**Effective hole mass, shear modulus, effective electron mass and volume per atom in crystals that contain gallium**

I ran LDA calculations in VASP 6.6.1 for 11 crystals that contain gallium, and the table collects the resulting effective hole mass, shear modulus, effective electron mass and volume per atom.

| crystal | hole mass (mₑ) | shear modulus (GPa) | electron mass (mₑ) | volume per atom (Å³) |
|---|---|---|---|---|
| Ga5SbAs2P2 (I-4m2) | 0.11 | 45.41 | 0.055 | 22.112 |
| Al2Ga2InAs5 (Imm2) | 0.13 | 39.13 | 0.054 | 23.260 |
| Al3GaSb4 (P-4m2) | 0.14 | 30.54 | 0.141 | 28.559 |
| GaP (zinc blende) | 0.21 | 55.82 | 0.313 | 19.626 |
| Al2Ga2InP5 (Imm2) | 0.26 | 46.37 | 0.343 | 20.818 |
| Mg2GaAgTe4 (I-42m) | 0.29 | 14.66 | 0.119 | 30.682 |
| Ga3InSbP3 (R3m) | 0.34 | 40.74 | 0.106 | 22.785 |
| Ga2CS (P3m1) | 0.36 | 60.89 | 0.383 | 15.420 |
| Sc3Ga2N5 (C2/m) | 0.47 | 135.93 | 0.457 | 10.320 |
| Sc2AlGaO6 (P-6m2) | 1.10 | 99.34 | 0.576 | 10.400 |
| AlGaIn2O6 (R3) | 1.89 | 88.35 | 0.238 | 10.609 |

Sc3Ga2N5 has the highest shear modulus here (135.93 GPa), while Mg2GaAgTe4 sits at the other end with 14.66 GPa. Ranking these crystals by volume per atom gives precisely the opposite ranking to the one by shear modulus.